### A look at volume per atom, elastic constant C44 and Debye temperature across crystals that contain thorium

So what's in the table: 9 crystals that contain thorium, with volume per atom, elastic constant C44 and Debye temperature for each, worked out using r2SCAN in the unnamed code.

```
crystal	volume per atom (Å³)	C44 (GPa)	elastic Debye temperature (K)
ThIr2 (cubic Laves)	18.84	100.38	265
ThPt2 (cubic Laves)	19.78	83.14	251
ThSn3 (Cu3Au type)	26.67	40.69	203
Th2InH4 (I4/mcm)	14.19	58.77	349
ThRu3B2 (P6/mmm)	13.50	88.73	433
ThAl8Pd4 (I4/mmm)	16.40	66.52	438
ThCs2F6 (P-62m)	19.37	13.74	220
ThBiTe (P4/nmm)	31.53	30.44	183
Th2AlH4 (I4/mcm)	13.57	67.40	388
```

Volume per atom and Debye temperature mostly pull in opposite directions in this table. One exception is ThAl8Pd4 against Th2AlH4: ThAl8Pd4 has the larger volume per atom (16.40 Å³ versus 13.57 Å³), but its Debye temperature is higher, 438 K versus 388 K. The largest volume per atom in the table belongs to ThBiTe, at 31.53 Å³, and the smallest to ThRu3B2, at 13.50 Å³.